Calculations with LDA in VASP 6.6.1 provided the mean nearest-neighbour distance and work function of 11 films with (110) faces, which are summarized in the table below.

```
crystal,crystal structure,film,mean nearest-neighbour distance (Å),work function (eV)
TiAu4(110),I4/m,13.6 Å,2.744,5.407
AlIr(110),CsCl type,8.4 Å,2.531,5.305
BeAlAu4(110),–,"9 Å, Be at the surface",2.511,5.222
Ga2SbN(110),–,"9 Å, N at the surface",2.168,5.008
Ga3In2N5(110),–,"8 Å, In at the surface",1.946,4.947
In2Hg3Pd5(110),–,"11 Å, In at the surface",2.787,4.739
Cu(110),fcc,8.7 Å,2.432,4.714
WSi2(110),I4/mmm,9.0 Å,2.514,4.577
CeBi2Te3(110),–,"8 Å, Bi at the surface",3.191,4.421
TiN(110),rock salt,10.3 Å,2.030,3.499
Na3Pb2(110),C2/m,15.2 Å,3.197,2.945
```

The work function ranges from 2.945 eV for Na3Pb2(110) to 5.407 eV for TiAu4(110). For these crystals, knowing the work function says little about the mean nearest-neighbour distance.